The table lists minimum optical phonon frequency, shear modulus and density for 9 crystals that contain tantalum, all calculated with PET-MAD-S 1.6 in UPET 0.3.1.

```
crystal          min. optical phonon at Γ (cm⁻¹)  shear modulus (GPa)  density (g/cm³)
ZrTaGe2 (Pmmm)                               −78                 58.5             9.70
TaVRe2 (P2/m)                                 99                 72.8            16.65
TaNbRuC (P-6m2)                               35                 79.4            11.62
TaNb6P7 (P-6m2)                               65                112.1             7.11
HfTaAlC (P-3m1)                               62                118.0            10.83
Ta2MoSi6 (C222)                              131                144.6             8.33
TiTaNbC3 (P3m1)                              103                161.1             9.12
TaWCN (Pmn2_1)                               140                193.7            15.16
Ta2NbN3 (Imm2)                               123                216.2            12.75
```

- In most pairs of crystals, the one with the higher shear modulus also had the higher minimum optical phonon frequency.
- The comparison of HfTaAlC with TaVRe2 ran the other way. With 118.0 GPa against 72.8 GPa, HfTaAlC had the higher shear modulus, yet its minimum optical phonon frequency of 62 cm⁻¹ was lower than the 99 cm⁻¹ of TaVRe2.
- In shear modulus, the table spanned 58.5 GPa (ZrTaGe2) to 216.2 GPa (Ta2NbN3).

The phonon frequencies in the table were recorded with imaginary modes given as negative values. A negative value therefore indicated that the structure was unstable in this form.